**Calculated density and lattice parameter a of crystals of space group Fmmm that contain tungsten**

Calculations with PBE in Quantum ESPRESSO 7.5 supply the density and lattice parameter a of 12 crystals of space group Fmmm that contain tungsten, and these values make up the table below.

| crystal | density (g/cm³) | a (Å) |
|---|---|---|
| WMo2 | 13.1 | 3.168 |
| TiW2 | 14.2 | 3.170 |
| NbW2 | 15.3 | 3.209 |
| W3Mo2 | 15.5 | 3.172 |
| AgW2 | 15.9 | 3.196 |
| W2Mo | 16.0 | 3.175 |
| W5Mo2 | 16.4 | 3.177 |
| AgW4 | 17.1 | 3.179 |
| W4Mo | 17.2 | 3.177 |
| ReWB | 17.5 | 4.710 |
| TaW2 | 18.2 | 3.213 |
| TaW6 | 18.6 | 3.196 |

In most cases, the crystals whose density is higher are also those whose lattice parameter a is larger. One exception is W4Mo. Its density of 17.2 g/cm³ exceeds the 15.3 g/cm³ of NbW2, while its lattice parameter a, at 3.177 Å, is smaller than that of NbW2, at 3.209 Å. Among these crystals, TaW6 has the highest density and WMo2 the lowest.